We computed mean nearest-neighbour distance and density with PBE+D3 in SIESTA for 14 crystals of space group Pm-3m, and the table gives the results. The mean atomic mass simply comes from the formula and is not an output of the calculations.

\begin{tabular}{lrrr}
\hline
crystal & mean nearest-neighbour distance (Å) & density (g/cm³) & mean atomic mass (u) \\
\hline
Ca3CdF8 & 2.3750 & 3.9 & 32 \\
NaLi3I4 & 3.0455 & 4.1 & 69 \\
Zn3CdF8 & 2.2215 & 5.6 & 38 \\
NaLi3F4 & 2.1192 & 2.6 & 15 \\
KLi3Br4 & 2.9341 & 3.1 & 47 \\
Na3LiI4 & 3.1551 & 3.9 & 73 \\
Ca3SbN & 2.6090 & 3.8 & 51 \\
Sr3CdF8 & 2.4482 & 4.6 & 44 \\
Na3LiF4 & 2.2681 & 2.7 & 19 \\
Mg3CdF8 & 2.2087 & 4.1 & 28 \\
Rb4Cl3F & 3.2555 & 2.8 & 58 \\
Rb4ClF3 & 3.0222 & 3.3 & 54 \\
Ba3CdF8 & 2.5165 & 5.1 & 56 \\
K3LiBr4 & 3.2165 & 2.8 & 55 \\
\hline
\end{tabular}

There is a clear tendency in the table for a higher mean atomic mass to come with a larger mean nearest-neighbour distance. The tendency does not hold for NaLi3I4 and K3LiBr4. The mean atomic mass is 69 u for NaLi3I4 and 55 u for K3LiBr4, while the mean nearest-neighbour distance is 3.0455 Å and 3.2165 Å respectively, so the mean nearest-neighbour distance of NaLi3I4 is smaller.